**Computed density and volume per atom for crystals of space group C2/m that contain selenium**

All density and volume per atom values for the 11 crystals of space group C2/m that contain selenium below were calculated in VASP at the PBE level.

| crystal | density (g/cm³) | volume per atom (Å³) |
|---|---|---|
| Li5TaSe5 | 4.273 | 21.57 |
| Ge2Te2SeS | 5.346 | 26.48 |
| MnSbSe2I | 5.477 | 27.99 |
| Sn2Te2SeS | 5.508 | 30.33 |
| Y4NbBi2SbSe14 | 5.526 | 28.60 |
| KAg3Se2 | 5.788 | 24.89 |
| CsRbLu2Se4 | 5.935 | 30.92 |
| Sb8Te3Se3 | 6.054 | 31.22 |
| Pb2Te2SeS | 6.185 | 34.93 |
| Pd3Sb2Se2 | 7.958 | 21.48 |
| Pd3BiSbSe2 | 8.731 | 21.95 |

No evident connection between the volume per atom and the density emerges from these data. Dividing the mean atomic mass, in u, by the volume per atom, in Å³, and multiplying by 1.6605 yields the density in g/cm³. The 4 crystals that contain tellurium have a mean volume per atom of 30.74 Å³, while the remaining ones average 25.34 Å³. The volume per atom increases step by step along the series Ge2Te2SeS 26.48 Å³, Sn2Te2SeS 30.33 Å³, Pb2Te2SeS 34.93 Å³. Among the entries, Pb2Te2SeS has the largest volume per atom at 34.93 Å³, while Pd3Sb2Se2 has the smallest, at 21.48 Å³.

Whether every crystal listed here can be made is not something these calculations reveal, and some are known only as computed structures.